We calculated the effective electron mass and effective hole mass of 11 crystals of space group Imm2 with PBE in SIESTA and give the results in the table. Unlike the other columns, the mean atomic mass comes from the formula, not from the calculations.

\begin{tabular}{lrrr}
\hline
crystal & electron mass (mₑ) & hole mass (mₑ) & mean atomic mass (u) \\
\hline
ZrHfTi2O8 & 1.28 & 2.138 & 41.12 \\
HfAl2PbO6 & 1.14 & 1.281 & 53.56 \\
Zr3Si3N8 & 0.50 & 0.652 & 33.57 \\
Hf3Si3N8 & 0.46 & 0.657 & 52.27 \\
Ca3ZnO4 & 0.36 & 1.004 & 31.20 \\
ZnSiO3 & 0.31 & 0.948 & 28.29 \\
Zn5SeS4 & 0.15 & 0.400 & 53.41 \\
BeCd2O3 & 0.15 & 0.345 & 46.97 \\
MgCd4Te5 & 0.08 & 0.229 & 111.19 \\
Zn2CdTe3 & 0.07 & 0.175 & 104.33 \\
Al2GaSb2As & 0.05 & 0.102 & 73.69 \\
\hline
\end{tabular}

The effective electron mass and the effective hole mass tend to go together. A larger effective electron mass usually comes with a larger effective hole mass. Compare Zr3Si3N8 and Ca3ZnO4: the effective electron mass is 0.50 mₑ for Zr3Si3N8 and 0.36 mₑ for Ca3ZnO4, while the effective hole mass is 0.652 mₑ and 1.004 mₑ. So here the larger effective electron mass goes with the smaller effective hole mass.